Here 13 crystals that contain carbon are listed with mean nearest-neighbour distance and formation energy. These values were calculated in SIESTA with PBEsol+D3. Mean atomic masses come from the chemical formula alone.

```
crystal      structure  mean nearest-neighbour distance (Å)  formation energy (eV/atom)  mean atomic mass (u)
Ge2Se6C           C222                                2.200                      0.4339                  70.1
Si4PbC5            R3m                                1.913                      0.2618                  38.0
Si4GeC5            R3m                                1.900                     -0.1185                  24.5
SiC             P6_3mc                                1.890                     -0.2672                  20.0
SnH5CIBr2N2         Pm                                1.613                     -0.7017                  37.5
SnH5CBr3N2        Amm2                                1.619                     -0.7383                  33.6
NaAg3C2O6        P-3m1                                1.691                     -0.9714                  38.9
CO2               C2/c                                1.378                     -1.0269                  14.7
Ge2CO6            C222                                1.556                     -1.2122                  28.1
NaAgCO3       P6_3/mmc                                1.682                     -1.2784                  31.8
Na3AgC2O6        P-6m2                                1.682                     -1.5660                  24.7
Na2CO3        P6_3/mmc                                1.686                     -1.8590                  17.7
CaCO3             R-3c                                1.507                     -2.3917                  20.0
```

At 0.4339 eV/atom, Ge2Se6C has the highest formation energy in the table. At the other end stands CaCO3, with -2.3917 eV/atom. In most pairs of crystals, the one with the higher formation energy also has the larger mean nearest-neighbour distance. One exception is SnH5CIBr2N2. Its formation energy of -0.7017 eV/atom exceeds the -1.8590 eV/atom of Na2CO3. Its mean nearest-neighbour distance, 1.613 Å, is nevertheless smaller than the 1.686 Å of Na2CO3. Split the table by whether the crystals contain oxygen. The 7 that do have a mean formation energy of -1.4722 eV/atom. The others have a mean of -0.1883 eV/atom.